Crystals that contain iodine: volume per atom, density and formation energy

Below are MACE-MPA-0 values of volume per atom, density and formation energy for 14 crystals that contain iodine, obtained with MACE.

| crystal | volume per atom (Å³) | density (g/cm³) | formation energy (eV/atom) |
|---|---|---|---|
| Ag2ICl (R-3m) | 25.60 | 6.130 | -0.41 |
| La6In8ICl (I4/m) | 29.38 | 6.762 | -0.81 |
| SrPI (I4mm) | 33.49 | 4.058 | -0.79 |
| Ba2NiI2Cl4 (I4/mmm) | 35.26 | 3.814 | -1.73 |
| GaInBiI (P6_3mc) | 38.52 | 5.609 | -0.12 |
| Cs2LiAlI6 (P4/mmm) | 41.93 | 4.202 | -1.20 |
| InPbI3 (Cmcm) | 43.33 | 5.386 | -0.73 |
| Tl3I2Br (P-6m2) | 43.42 | 6.035 | -0.86 |
| RbKIBr (P4/mmm) | 44.81 | 3.070 | -1.75 |
| RbKSnI6 (Pc) | 45.58 | 4.067 | -1.03 |
| Rb3KSn2I12 (P1) | 45.98 | 4.125 | -1.04 |
| Cs4ZrSnI12 (R-3m) | 48.74 | 4.286 | -1.27 |
| CsKI2 (P-3m1) | 53.05 | 3.332 | -1.63 |
| CsI3 (Pnma) | 53.74 | 3.968 | -1.03 |

Crystals with a higher formation energy mostly have a higher density as well. Compared with Cs4ZrSnI12, SrPI has a higher formation energy, -0.79 eV/atom against -1.27 eV/atom, but a lower density, 4.058 g/cm³ against 4.286 g/cm³. GaInBiI likewise departs from the trend relative to La6In8ICl, combining a higher formation energy (-0.12 eV/atom vs. -0.81 eV/atom) with a lower density (5.609 g/cm³ vs. 6.762 g/cm³). Averaged over the 3 crystals that contain indium, the formation energy is -0.55 eV/atom. The remaining crystals average -1.16 eV/atom.